### Maximum gap near the Fermi level and maximum atomic spin moment of point defects in crystals that contain oxygen

The table below lists the maximum gap near the Fermi level and maximum atomic spin moment of 12 point defects in crystals that contain oxygen, as calculated with PBE in VASP 6.6.1.

```
crystal    crystal structure                        defect  max. gap near the Fermi level (eV)  max. spin moment of an atom (μB)
CoSO4                   Cmcm    Cl-doped, cell of 36 atoms                                0.40                             2.622
SiGe2PbO8                 C2                       12.5% N                                1.73                             0.629
MgZn2O3                 P3m1                       16.7% N                                0.28                             0.603
ZrHfO4                P2_1/m  Hf vacancy, cell of 23 atoms                                3.16                             0.588
Si2GeO6                   C2                       2.78% N                                2.80                             0.564
LaYTa2O8                  C2    Zr-doped, cell of 48 atoms                                3.75                             0.449
Ba2I2O                  Ibam                      12.5% Se                                2.26                             0.407
PbSbClO2                Cmcm    Ga-doped, cell of 30 atoms                                1.14                             0.378
TaNbO5                Pmn2_1     P-doped, cell of 28 atoms                                0.29                             0.371
SrCu2O2             I4_1/amd                         25% N                                1.29                             0.232
GaInCu2O4              P-6m2     N-doped, cell of 48 atoms                                0.25                             0.193
HfO2                  P2_1/c    Bi-doped, cell of 24 atoms                                3.21                             0.191
```

The maximum gap near the Fermi level and the maximum atomic spin moment show no discernible correlation here. The maximum atomic spin moment is largest for Cl-doped CoSO4, at 2.622 μB, and smallest for Bi-doped HfO2, at 0.191 μB.